## Computed volume per atom, c-axis phonon-limited resistivity at 300 K and c-axis Drude plasma energy for crystals that contain tantalum

What follows is a table of 12 crystals that contain tantalum with their volume per atom, c-axis phonon-limited resistivity at 300 K and c-axis Drude plasma energy, each value calculated with r2SCAN in the unnamed code.

| crystal | volume per atom (Å³) | c-axis phonon-limited resistivity at 300 K (μΩ cm) | c-axis Drude plasma energy (eV) |
|---|---|---|---|
| TaNbGe (P3m1) | 18.222 | 27 | 4.3 |
| TaNbMo (I4mm) | 17.108 | 17 | 5.6 |
| TaWMoAs3 (R3) | 16.554 | 14 | 5.4 |
| TaP (NiAs type) | 15.687 | 30 | 3.5 |
| Ta2GaC (R3m) | 14.133 | 64 | 2.6 |
| TaWSi4 (P4/mmm) | 13.925 | 38 | 2.3 |
| Ta2Nb2CN (P3m1) | 13.729 | 16 | 5.7 |
| TaVC (P3m1) | 12.357 | 20 | 3.2 |
| TaNbN2 (P-3m1) | 10.803 | 26 | 4.1 |
| Ta2VN3 (P-62m) | 10.802 | 23 | 2.9 |
| TaSiC2 (R-3m) | 9.763 | 18 | 6.3 |
| TaVN2 (P-6m2) | 9.717 | 24 | 3.0 |

The c-axis Drude plasma energy and the c-axis phonon-limited resistivity at 300 K broadly run against each other here, so that a higher c-axis Drude plasma energy usually comes with a lower c-axis phonon-limited resistivity at 300 K. Not every pair fits, though. TaNbGe has a c-axis Drude plasma energy of 4.3 eV and TaVC one of 3.2 eV, so TaNbGe is the one with the higher c-axis Drude plasma energy, and still its c-axis phonon-limited resistivity at 300 K of 27 μΩ cm is higher than the 20 μΩ cm of TaVC. If you separate out the 3 crystals that contain vanadium, their mean c-axis Drude plasma energy is 3.0 eV, against 4.4 eV for the remaining ones.